Crystals that contain cadmium: effective electron mass, birefringence and minimum optical phonon frequency

The effective electron mass, birefringence and minimum optical phonon frequency listed here for 6 crystals that contain cadmium are calculated values (PBEsol, VASP).

| crystal | structure | electron mass (mₑ) | birefringence, extraordinary less ordinary index | min. optical phonon at Γ (cm⁻¹) |
|---|---|---|---|---|
| CsCdAs3O6 | R3 | 0.887 | 0.032 | 47.9 |
| Y2CdS4 | spinel | 0.219 | 0.000 | 53.1 |
| KCdF3 | cubic perovskite | 0.445 | 0.000 | -46.3 |
| CrCdO4 | I4_1/amd | 9.003 | 0.045 | 28.9 |
| Mg3CdSe3S | R3m | 0.177 | -0.019 | 58.7 |
| SrCd3F8 | Pm-3m | 0.423 | 0.000 | 50.6 |

The effective electron mass is largest for CrCdO4 (9.003 mₑ) and smallest for Mg3CdSe3S (0.177 mₑ). Crystals with a larger effective electron mass tend to have a higher birefringence.

Read negative phonon frequencies in the table as imaginary ones. One of them is enough to show that this form of the structure is not stable.